**Calculated surface energy and density of states near the Fermi level of films that contain aluminium**

For 8 films that contain aluminium I computed the surface energy and density of states near the Fermi level with r2SCAN. The calculations were carried out in GPAW 26.7.0, and the table summarizes the results.

| crystal | crystal structure | film | surface energy (J/m²) | DOS within 0.2 eV of the Fermi level (states/eV per atom) |
|---|---|---|---|---|
| MgAlB4(100) | Immm | 7.6 Å | 2.711 | 0.3 |
| Al3Ru2(101) | I4/mmm | 6.0 Å | 2.640 | 0.5 |
| Al4CuPt(11-20) | R-3m | 4.1 Å | 1.450 | 0.5 |
| Al2Pd(311) | antifluorite | 7.1 Å | 1.652 | 0.4 |
| AlB2(10-11) | P6/mmm | 10.2 Å | 1.516 | 0.1 |
| Al2GaInTe3Se(010) | Immm | 11.7 Å | 0.233 | 0.4 |
| Al2Au(111) | antifluorite | 3.5 Å | 0.943 | 0.4 |
| TiAlCu2(110) | Heusler | 4.2 Å | 1.895 | 0.9 |

In this set, the density of states near the Fermi level is highest for TiAlCu2(110) and lowest for AlB2(10-11), at 0.9 states/eV per atom and 0.1 states/eV per atom respectively. Knowing the surface energy of a crystal here gives no clear indication of its density of states near the Fermi level.